**Change in volume per atom and distance to the site's neighbours in a set of point defects in crystals that contain platinum**

This table collects calculated change in volume per atom and distance to the site's neighbours for 9 point defects in crystals that contain platinum, obtained with PBEsol in GPAW 26.7.0.

```
crystal   crystal structure                      defect  change in volume (%)  mean distance to neighbours (Å)
ZrPtSi         half-Heusler  Ge-doped, cell of 24 atoms                 0.363                           2.6595
Pt2MoSi3             Pmc2_1                      25% Pd                -0.386                           2.4532
Nb3Pt                 Pm-3n  Ta-doped, cell of 32 atoms                 0.024                           2.9785
Cu5Pt                 P-3m1                      20% Fe                -1.990                           2.5384
In2Pt8As             P4/mmm                    6.25% Ag                 0.411                           2.8406
PdPtTeS                Pmm2                    12.5% Bi                 1.250                           2.7895
Pt4SbP7                  R3                    14.3% Sn                 5.427                           2.5667
Pt2Si                 P-62m                    16.7% Ge                 1.182                           2.5564
K2PtC2                P-3m1                     8.33% B                 1.375                           1.4060
```

The change in volume per atom ranges from -1.990 % for Cu5Pt with 20% Fe to 5.427 % for Pt4SbP7 with 14.3% Sn. No clear connection between the change in volume per atom and the distance to the site's neighbours can be seen in this table.